This table covers 14 crystals with the wurtzite structure. It shows elastic constant C12, estimated Vickers hardness, lattice parameter c and volume per atom. Each value is a PET-OMat-S result from UPET 0.3.1.

```
crystal  C12 (GPa)  estimated Vickers hardness (GPa)  c (Å)  volume per atom (Å³)
InSb          30.6                               2.9  7.674                 36.52
AlSb          31.9                               4.2  7.216                 30.24
GaSb          28.7                               4.1  7.203                 30.04
InAs          35.0                               3.8  7.174                 29.69
SiSn          34.9                               5.2  7.040                 28.00
InP           41.4                               4.7  6.900                 26.45
AlAs          45.3                               6.1  6.635                 23.55
GaP           52.3                               7.1  6.397                 20.91
AlP           59.3                               7.0  6.373                 20.89
BSb           45.4                              12.5  6.133                 18.35
BP            59.6                              23.9  5.305                 11.77
GaN          105.3                              17.7  5.241                 11.75
AlN          124.6                              18.6  5.012                 10.63
BN           143.6                              56.8  4.222                  5.96
```

The largest volume per atom belongs to InSb (36.52 Å³). The smallest volume per atom belongs to BN (5.96 Å³). The order by volume per atom is exactly the order by lattice parameter c. No crystal is out of place.